# Lattice parameter c, mean nearest-neighbour distance and density of crystals with the rutile structure

This table contains 17 crystals with the rutile structure with their lattice parameter c, mean nearest-neighbour distance and density, calculated with MACE-MPA-0 in MACE 0.3.16. The column for mean atomic mass is computed from the formula alone.

```
crystal  mean atomic mass (u)  c (Å)  mean nearest-neighbour distance (Å)  density (g/cm³)
CaI2                       98   4.69                               3.1434            3.701
PbCl2                      93   4.50                               2.9281            4.434
CaCl2                      37   4.17                               2.7589            2.100
SnF2                       52   3.88                               2.4117            4.325
ZnCl2                      45   3.53                               2.3964            3.291
CdF2                       50   3.58                               2.2714            5.120
CeO2                       57   3.57                               2.2534            5.954
CaH2                       14   3.71                               2.2333            1.507
VF2                        30   3.26                               2.1113            3.780
CoF2                       32   3.24                               2.0808            4.311
ZnF2                       34   3.18                               2.0708            4.660
MgF2                       21   3.10                               2.0201            3.019
PdO2                       46   3.16                               2.0114            6.742
PtO2                       76   3.26                               2.0087           11.134
RhO2                       45   3.12                               1.9802            6.835
MgH2                        9   3.03                               1.9255            1.437
ZnH2                       22   2.79                               1.8037            4.212
```

- A larger mean nearest-neighbour distance mostly goes with a larger lattice parameter c.
- One exception: mean nearest-neighbour distance is 2.3964 Å for ZnCl2 and 2.2333 Å for CaH2, while lattice parameter c is 3.53 Å for ZnCl2 and 3.71 Å for CaH2, so the lattice parameter c of ZnCl2 is smaller despite its larger mean nearest-neighbour distance.
- Likewise, ZnF2 (mean nearest-neighbour distance 2.0708 Å, lattice parameter c 3.18 Å) and PtO2 (mean nearest-neighbour distance 2.0087 Å, lattice parameter c 3.26 Å) do not follow the tendency: ZnF2 has the larger mean nearest-neighbour distance, but its lattice parameter c is smaller.
- Mean lattice parameter c: 4.19 Å for the 3 crystals that contain calcium, 3.37 Å for the rest.
- The largest value of lattice parameter c belongs to CaI2 (4.69 Å), the smallest to ZnH2 (2.79 Å).